The effective electron mass, density and volume per atom of crystals that contain aluminium from calculation

For 10 crystals that contain aluminium, the effective electron mass, density and volume per atom were computed with VASP 6.6.1 using PBEsol. The values are collected in the table below.

| crystal | electron mass (mₑ) | density (g/cm³) | volume per atom (Å³) |
|---|---|---|---|
| ScTaNbAlO8 (Cm) | 1.15 | 5.154 | 12.7 |
| KAlAgF5 (Pmmm) | 0.65 | 3.742 | 14.9 |
| Al2TeC (I-42d) | 0.29 | 4.339 | 18.5 |
| AlIn4AsP4 (Cm) | 0.06 | 4.586 | 24.8 |
| Y3Al3Ga2N8 (Pm) | 0.25 | 4.752 | 13.1 |
| TaAlO4 (C2/m) | 1.20 | 6.376 | 11.8 |
| ScAl2GaS6 (R3) | 0.48 | 3.299 | 18.2 |
| Al3In3SbAs3P2 (P31m) | 0.07 | 4.537 | 25.4 |
| LaY2AlO6 (P3m1) | 0.58 | 5.686 | 12.8 |
| Al2PBr (Pmn2_1) | 0.93 | 2.559 | 26.7 |

Broadly speaking, density and volume per atom move in opposite directions: the crystals whose density is higher mostly show a smaller volume per atom. Counter to this trend, the density of AlIn4AsP4 (4.586 g/cm³) is higher than that of KAlAgF5 (3.742 g/cm³), and yet the volume per atom of AlIn4AsP4 (24.8 Å³) is larger than that of KAlAgF5 (14.9 Å³). A larger volume per atom would by itself make AlIn4AsP4 less dense than KAlAgF5. The mean atomic mass, however, is 68.5 u for AlIn4AsP4 and only 33.6 u for KAlAgF5, and because density is mass over volume per atom, the heavier atoms give AlIn4AsP4 the higher density. The largest volume per atom in the table, 26.7 Å³, belongs to Al2PBr, whereas TaAlO4 has the smallest, 11.8 Å³. Taken together, the 3 crystals that contain phosphorus reach a mean volume per atom of 25.6 Å³. For the remaining crystals the mean is 14.6 Å³.